Crystals that contain aluminium: calculated density and mean nearest-neighbour distance

The following table contains calculated values of the density and mean nearest-neighbour distance for 15 crystals that contain aluminium. The calculations were performed in GPAW with MS2.

| crystal | density (g/cm³) | mean nearest-neighbour distance (Å) |
|---|---|---|
| AlAs (rock salt) | 4.691 | 2.62 |
| V3Al (Fm-3m) | 5.439 | 2.61 |
| Zr3Al3Cu2Pd (P-62m) | 6.474 | 2.61 |
| Al2InSb2As (P3m1) | 4.681 | 2.59 |
| Al2RhRu (Heusler) | 8.085 | 2.58 |
| LiAl2 (fluorite) | 1.939 | 2.57 |
| AlCu (CsCl type) | 5.821 | 2.56 |
| LaAlAsP (P3m1) | 3.990 | 2.55 |
| Al2SbAs (P-4m2) | 4.003 | 2.53 |
| GaAlAs2 (Cm) | 4.457 | 2.46 |
| AlGaAsP (Pmm2) | 3.867 | 2.40 |
| AlGeP (P3m1) | 3.382 | 2.38 |
| AlB2AsP2 (P3m1) | 3.404 | 2.03 |
| ScAlN2 (P3m1) | 3.351 | 1.94 |
| AlN (zinc blende) | 3.244 | 1.90 |

The data indicate that density and mean nearest-neighbour distance tend to increase together. A higher density is mostly accompanied by a larger mean nearest-neighbour distance. This does not hold for AlGaAsP and LiAl2. The density is 3.867 g/cm³ for AlGaAsP and 1.939 g/cm³ for LiAl2, whereas the mean nearest-neighbour distance is 2.40 Å for AlGaAsP and 2.57 Å for LiAl2, so that the mean nearest-neighbour distance of AlGaAsP is smaller. The highest density in the table belongs to Al2RhRu (8.085 g/cm³). The lowest belongs to LiAl2 (1.939 g/cm³).